Listed below are the mean nearest-neighbour distance and density of 20 crystals that contain cadmium. The values were calculated with VASP at the PBEsol level. The mean atomic mass column is determined by the formula of each crystal, not by the calculations.

| crystal | structure | mean nearest-neighbour distance (Å) | density (g/cm³) | mean atomic mass (u) |
|---|---|---|---|---|
| Cd2Sn2Te3Se | C2/m | 2.963 | 6.9 | 115.50 |
| Zn3CdAu4 | R-3m | 2.785 | 13.9 | 137.05 |
| Mg2ZnCdTe4 | P-42m | 2.703 | 4.8 | 92.10 |
| GaInCdTe4 | I-4 | 2.688 | 5.9 | 115.34 |
| Cd2Hg4Te3S3 | P3m1 | 2.646 | 7.0 | 125.51 |
| CdCu2SiTe4 | Aem2 | 2.577 | 5.9 | 97.25 |
| LiInCd2Se4 | I-42m | 2.567 | 5.1 | 82.81 |
| Cd4TeS3 | Cm | 2.564 | 5.2 | 84.18 |
| Cd4HgSe2S3 | R3m | 2.553 | 5.7 | 90.44 |
| Cd2SeS | P6_3mc | 2.553 | 5.3 | 83.96 |
| MgZnCd2Se4 | R3m | 2.540 | 5.0 | 78.80 |
| CdSnP2 | P-4m2 | 2.534 | 4.9 | 73.27 |
| Cd5Hg2S7 | R3m | 2.530 | 5.6 | 84.83 |
| In2CdSnP4 | I-42m | 2.530 | 4.8 | 73.08 |
| MgCd3S4 | P-43m | 2.477 | 4.2 | 61.22 |
| CdGeAs2 | Cm | 2.474 | 5.4 | 83.72 |
| ZnCd3SeS3 | Cm | 2.443 | 5.0 | 72.22 |
| CdCu2GeS4 | I-4 | 2.300 | 4.7 | 55.05 |
| MgZnCd2O4 | P4/mmm | 2.262 | 6.8 | 47.31 |
| Mg3CdH2F6 | C2/m | 1.924 | 3.5 | 25.11 |

In most cases, the mean nearest-neighbour distance is larger where the mean atomic mass is higher. One counterexample is found in Cd5Hg2S7, whose mean atomic mass is higher than that of LiInCd2Se4 (84.83 u against 82.81 u) while its mean nearest-neighbour distance is smaller (2.530 Å against 2.567 Å). CdGeAs2 and CdSnP2 do not follow the tendency either. With 83.72 u against 73.27 u, the mean atomic mass of CdGeAs2 is higher, but its mean nearest-neighbour distance is smaller (2.474 Å against 2.534 Å). The upper end of the mean nearest-neighbour distance range is occupied by Cd2Sn2Te3Se (2.963 Å) and the lower end by Mg3CdH2F6 (1.924 Å).